### Computed values for sheets that contain sulfur: electron affinity, band gap and mean nearest-neighbour distance

This table covers 6 sheets that contain sulfur. For each, the electron affinity, band gap and mean nearest-neighbour distance were computed with PBE+D3(BJ). VASP 6.6.1 was used.

| crystal | form | electron affinity (eV) | band gap (eV) | mean nearest-neighbour distance (Å) |
|---|---|---|---|---|
| NbMoS4 | single layer | 5.80 | 0.00 | 2.421 |
| ZrHf2S6 | 4 layers | 5.31 | 1.00 | 2.539 |
| SnP2S6 | 2 layers | 4.94 | 1.26 | 2.095 |
| HgSbS3 | single layer | 4.91 | 1.29 | 2.387 |
| GaS | turned 180°, S over Ga | 3.84 | 2.10 | 2.342 |
| WMo2Se4S2 | single layer | 3.75 | 1.62 | 2.472 |

The band gap ranges from 0.00 eV for NbMoS4 to 2.10 eV for GaS. In most cases, a larger band gap goes with a smaller electron affinity. Exceptions may occur. Against this tendency, the electron affinity of GaS (3.84 eV) is larger than that of WMo2Se4S2 (3.75 eV), although GaS has a larger band gap (2.10 eV against 1.62 eV).